The table lists longitudinal speed of sound, mean nearest-neighbour distance, elastic constant C11 and Poisson's ratio for 8 crystals of space group I4/mmm. All values were calculated with LDA in CP2K 2026.2.

```
crystal,longitudinal speed of sound (km/s),mean nearest-neighbour distance (Å),C11 (GPa),Poisson's ratio
Sn,3.079,3.230,63.90,0.3997
Ca4Sb2O,5.118,2.626,120.48,0.2211
Ge,4.760,2.408,113.07,0.2563
YSc2GaN4,8.248,2.160,354.91,0.2439
Si,8.212,2.320,147.30,0.2709
Ca4P2O,7.037,2.489,156.96,0.2151
Ca4Bi2O,4.208,2.651,111.04,0.2239
Ca4As2O,5.991,2.526,147.69,0.2075
```

Where the longitudinal speed of sound is higher, the mean nearest-neighbour distance is mostly smaller. The tendency does not hold for Ca4As2O and Ge. Here Ca4As2O has the higher longitudinal speed of sound, 5.991 km/s against 4.760 km/s, but a larger mean nearest-neighbour distance, 2.526 Å against 2.408 Å. Sn has the largest mean nearest-neighbour distance in the table, at 3.230 Å. YSc2GaN4 has the smallest, at 2.160 Å.